The table lists 10 point defects in crystals that contain oxygen together with their gap between filled and empty levels and change in volume per atom, as calculated with r2SCAN in the unnamed code.

<table>
<tr><th>crystal</th><th>crystal structure</th><th>defect</th><th>gap between filled and empty levels (eV)</th><th>change in volume (%)</th></tr>
<tr><td>SrRuP2O8</td><td>C2/m</td><td>12.5% N</td><td>0.56</td><td>0.925</td></tr>
<tr><td>MgAl2O4</td><td>Cmcm</td><td>H-doped, cell of 70 atoms</td><td>1.71</td><td>0.648</td></tr>
<tr><td>PbO2</td><td>Pa-3</td><td>S-doped, cell of 48 atoms</td><td>0.07</td><td>1.765</td></tr>
<tr><td>GaCuO2</td><td>Pna2_1</td><td>25% Al</td><td>0.41</td><td>-1.648</td></tr>
<tr><td>SrTiO3</td><td>I4/mcm</td><td>12.5% Bi</td><td>0.00</td><td>0.722</td></tr>
<tr><td>Cu2O</td><td>Pn-3m</td><td>Sn-doped, cell of 24 atoms</td><td>0.00</td><td>4.599</td></tr>
<tr><td>CrReO4</td><td>P-43m</td><td>3.12% N</td><td>0.00</td><td>-0.551</td></tr>
<tr><td>BiVO4</td><td>I4_1/a</td><td>Cd-doped, cell of 24 atoms</td><td>0.00</td><td>-3.095</td></tr>
<tr><td>ZrO2</td><td>P2_1/c</td><td>Mg-doped, cell of 24 atoms</td><td>0.72</td><td>-0.783</td></tr>
<tr><td>BaBiO3</td><td>R-3</td><td>P-doped, cell of 30 atoms</td><td>0.00</td><td>3.401</td></tr>
</table>

As far as this table goes, the gap between filled and empty levels and the change in volume per atom look unrelated.